For this table we took 12 crystals that contain oxygen and ran PBEsol calculations in GPAW to get their formation energy and band gap. Mean atomic mass was taken straight from the formula rather than from the calculations.

| crystal | structure | formation energy (eV/atom) | mean atomic mass (u) | band gap (eV) |
|---|---|---|---|---|
| TiSi2SnO8 | P3m1 | -2.422 | 29 | 3.5 |
| MgCuO2 | P4/mmm | -1.317 | 30 | 0.0 |
| Mg2ZnCuO4 | Pmmm | -1.828 | 30 | 0.0 |
| Sr2ScVO6 | I4/m | -3.032 | 37 | 1.4 |
| MgZr4O8 | R-3m | -3.013 | 40 | 0.0 |
| YOF | half-Heusler | -3.910 | 41 | 5.8 |
| HfNbGe2O8 | P422 | -2.344 | 45 | 0.0 |
| KLaHfTiO6 | F-43m | -3.139 | 50 | 2.4 |
| InCuO2 | P3m1 | -0.875 | 53 | 0.0 |
| CaGe2Sn3O6 | Cm | -1.517 | 53 | 1.1 |
| VPb2BiO6 | Pmm2 | -1.523 | 77 | 0.8 |
| Sn6O | P-31c | -0.199 | 104 | 0.0 |

For formation energy, the range ran from -3.910 eV/atom for YOF up to -0.199 eV/atom for Sn6O. We saw formation energy run against band gap in the main, so that a larger band gap usually went with a lower formation energy. CaGe2Sn3O6 and MgZr4O8 were among the cases that broke the trend. With 1.1 eV, CaGe2Sn3O6 had a band gap that was larger than the 0.0 eV of MgZr4O8, and still its formation energy of -1.517 eV/atom was higher than the -3.013 eV/atom of MgZr4O8.